For 6 point defects in crystals that contain zirconium, we calculated the density of states near the Fermi level and outward shift of the neighbours with PBEsol, using the unnamed code. The results are collected in the table that follows.

| crystal | crystal structure | defect | DOS within 0.4 eV of the Fermi level (states/eV per atom) | mean outward shift of neighbours (Å) |
|---|---|---|---|---|
| Zr3HfN4 | Imm2 | Zr vacancy (site 1 of 2), cell of 31 atoms | 0.27 | 0.089 |
| ZrHf3WMoN6 | R3 | Zr vacancy, cell of 47 atoms | 0.40 | 0.080 |
| ZrHfN2 | P4/mmm | Hf vacancy, +1% biaxial strain in the (001) plane, cell of 31 atoms | 0.30 | 0.078 |
| ZrHfTi2N2 | Cmmm | Zr vacancy, cell of 23 atoms | 0.61 | 0.025 |
| Zr3Sn | Fm-3m | Sn-on-Zr antisite (next to 8 Zr), cell of 32 atoms | 1.05 | -0.043 |
| ZrV2 | cubic Laves | V-on-Zr antisite, cell of 24 atoms | 1.76 | -0.073 |

No crystal here exceeds the V-on-Zr antisite in ZrV2 in density of states near the Fermi level, which reaches 1.76 states/eV per atom, and none falls below the Zr vacancy in Zr3HfN4, at 0.27 states/eV per atom. Crystals with a higher density of states near the Fermi level tend to have a smaller outward shift of the neighbours. The tendency does not hold everywhere. Compared with the Hf vacancy in ZrHfN2, the Zr vacancy in ZrHf3WMoN6 has a higher density of states near the Fermi level (0.40 states/eV per atom against 0.30 states/eV per atom) but a larger outward shift of the neighbours (0.080 Å against 0.078 Å).